The following values of the minimum optical phonon frequency and band gap refer to 7 crystals that contain lanthanum and were obtained from LDA calculations performed with CP2K. The mean atomic mass is included for reference. It is derived from the composition, not calculated.

| crystal | structure | min. optical phonon at Γ (cm⁻¹) | mean atomic mass (u) | band gap (eV) |
|---|---|---|---|---|
| LaGa6 | Pm-3m | −78.57 | 79.6 | 0.000 |
| LaSb2As3 | P-6m2 | 23.06 | 101.2 | 0.000 |
| LaGa2 | P6/mmm | 48.34 | 92.8 | 0.000 |
| LaSn3 | Cu3Au type | 51.20 | 123.8 | 0.000 |
| La2I3Br3 | Amm2 | 51.93 | 112.3 | 1.649 |
| KLaS2 | R-3m | 103.90 | 60.5 | 2.236 |
| LaYO3 | P3m1 | 124.83 | 55.2 | 3.949 |

The highest minimum optical phonon frequency in the table belongs to LaYO3 (124.83 cm⁻¹), the lowest to LaGa6 (−78.57 cm⁻¹). Taken as a whole, the data suggest that a higher minimum optical phonon frequency is usually accompanied by a larger band gap. The minimum optical phonon frequency hardly distinguishes LaSn3 (51.20 cm⁻¹) from La2I3Br3 (51.93 cm⁻¹), whereas the band gap does, being 0.000 eV for the former and 1.649 eV for the latter. Negative entries in this table of phonon frequencies represent imaginary frequencies. Where such a value appears, the structure is not stable in the form considered.